## Table of change in volume per atom and distance to the site's neighbours, point defects in crystals that contain carbon

For 10 point defects in crystals that contain carbon, the change in volume per atom and distance to the site's neighbours were calculated in UPET with PET-OMat-S. The results are tabulated here.

| crystal | crystal structure | defect | change in volume (%) | mean distance to neighbours (Å) |
|---|---|---|---|---|
| Zr2InC | P6_3/mmc | 12.5% Mg, −3% biaxial strain in the (0001) plane | 0.55 | 3.2188 |
| Si5C | P-6m2 | 10% B | -8.55 | 1.6592 |
| Hf4CN | Cmmm | 6.25% V | -1.87 | 2.1429 |
| Na2Sr2CS | P-6 | Br-doped, cell of 36 atoms | 2.43 | 3.2425 |
| WSiC2 | P3m1 | Mo-doped, cell of 32 atoms | -0.14 | 2.0401 |
| HfSiC2 | R3m | 7.14% P, +2.25% biaxial strain in the (0001) plane | 2.23 | 2.3752 |
| CdCN2 | R-3m | 25% Ga | -6.14 | 2.1772 |
| SiC | P6_3mc | 4.17% N | -0.56 | 1.9214 |
| Ti3C2F | P-4m2 | As-doped, cell of 24 atoms | 5.58 | 2.4581 |
| Si3GeC2 | C222_1 | N-doped, cell of 24 atoms | -0.36 | 1.9611 |

In most cases, the change in volume per atom is larger where the distance to the site's neighbours is larger. CdCN2 with 25% Ga has a larger distance to the site's neighbours than N-doped Si3GeC2 (2.1772 Å against 1.9611 Å). Its change in volume per atom is nevertheless smaller: -6.14 % against -0.36 %. For As-doped Ti3C2F the change in volume per atom is 5.58 %, the largest change in volume per atom listed. For Si5C with 10% B it is -8.55 %, the smallest change in volume per atom listed.